Using VASP 6.6.1 with PBEsol+U, we computed the band gap and mean nearest-neighbour distance of 8 crystals that contain lutetium. The results are listed in the table. No calculation was needed for the mean atomic mass, as it was obtained from the formula of each crystal.

| crystal | structure | band gap (eV) | mean nearest-neighbour distance (Å) | mean atomic mass (u) |
|---|---|---|---|---|
| LuZrHf2 | Pmm2 | 0.0 | 3.13 | 156 |
| LuTiSi | P4/nmm | 0.0 | 2.74 | 84 |
| LuZn3As2P | P-6m2 | 0.8 | 2.36 | 79 |
| LuVO3 | cubic perovskite | 0.0 | 2.03 | 55 |
| LuAl2BiO6 | P4/mmm | 2.9 | 2.00 | 53 |
| LuWO4 | Cmmm | 0.0 | 1.99 | 70 |
| LuScAl2O6 | P4/mmm | 1.8 | 1.96 | 37 |
| LuTiAl2O6 | P4/mmm | 0.4 | 1.96 | 37 |

I found that a larger mean nearest-neighbour distance usually went together with a higher mean atomic mass. The trend was broken by LuVO3 and LuWO4: although the mean nearest-neighbour distance of LuVO3 (2.03 Å) was larger than that of LuWO4 (1.99 Å), its mean atomic mass (55 u) was lower than that of LuWO4 (70 u).